Band gap, ionisation energy, mean nearest-neighbour distance and in-plane Young's modulus of single layers

Here we have 8 single layers, and the table gives their band gap, ionisation energy, mean nearest-neighbour distance and in-plane Young's modulus as we calculate them with r2SCAN+SOC in the unnamed plane-wave code.

| crystal | band gap (eV) | ionisation energy (eV) | mean nearest-neighbour distance (Å) | in-plane Young's modulus (N/m) |
|---|---|---|---|---|
| Cu2SO4 | 2.40 | 5.43 | 1.59 | 34.91 |
| Au2SO4 | 2.02 | 5.89 | 1.64 | 30.28 |
| PtS2 | 2.01 | 6.59 | 2.39 | 90.58 |
| WS2 | 1.66 | 5.71 | 2.41 | 148.01 |
| ZrS2 | 1.54 | 6.77 | 2.57 | 78.86 |
| WO2 | 1.50 | 6.57 | 2.03 | 251.00 |
| MoO2 | 1.03 | 6.89 | 2.03 | 219.50 |
| WTe2 | 0.79 | 4.56 | 2.73 | 90.67 |

When the in-plane Young's modulus goes up, the band gap mostly goes down. One exception shows up with WO2 and WTe2: WO2 has the higher in-plane Young's modulus (251.00 N/m against 90.67 N/m), and still its band gap is larger, 1.50 eV against 0.79 eV.

For PtS2 we find an in-plane Young's modulus of 90.58 N/m and a band gap of 2.01 eV. For WTe2 the in-plane Young's modulus is about the same, 90.67 N/m, but the band gap is clearly different, 0.79 eV. The 5 crystals that contain sulfur have a mean in-plane Young's modulus of 76.53 N/m, and the others have one of 187.06 N/m. The in-plane Young's modulus runs from 30.28 N/m for Au2SO4 up to 251.00 N/m for WO2.